# Crystals of space group Pmm2: density and volume per atom

For 11 crystals of space group Pmm2, density and volume per atom were calculated with PET-OMAD-S using UPET. The results are given below. Synthesizability is outside the scope of these calculations, and some of the crystals exist only on paper.

| crystal | density (g/cm³) | volume per atom (Å³) |
|---|---|---|
| Ge2SnAs | 6.7 | 20.87 |
| ZrHf3O8 | 9.6 | 10.92 |
| Nb2W2Si3Ge | 9.6 | 15.41 |
| Ga5InAs6 | 5.4 | 23.58 |
| Cu5AgSn2 | 9.4 | 14.58 |
| HfTaCN | 13.9 | 11.55 |
| BaCaPI | 3.1 | 44.43 |
| Zn2Cd2GePbO8 | 7.2 | 12.61 |
| Al3Ga3As5N | 4.6 | 20.51 |
| MgHgTeSe | 5.9 | 30.56 |
| In4SbAs2P | 5.5 | 28.92 |

A higher density is mostly accompanied by a smaller volume per atom. MgHgTeSe and Al3Ga3As5N deviate from this tendency. MgHgTeSe has the higher density of the two (5.9 g/cm³ against 4.6 g/cm³), yet its volume per atom is larger than that of Al3Ga3As5N (30.56 Å³ against 20.51 Å³). Although the atoms of MgHgTeSe occupy more volume than those of Al3Ga3As5N, MgHgTeSe has the higher density. Its atoms are heavier on average, at 107.87 u compared with 56.56 u, and this outweighs the larger volume per atom.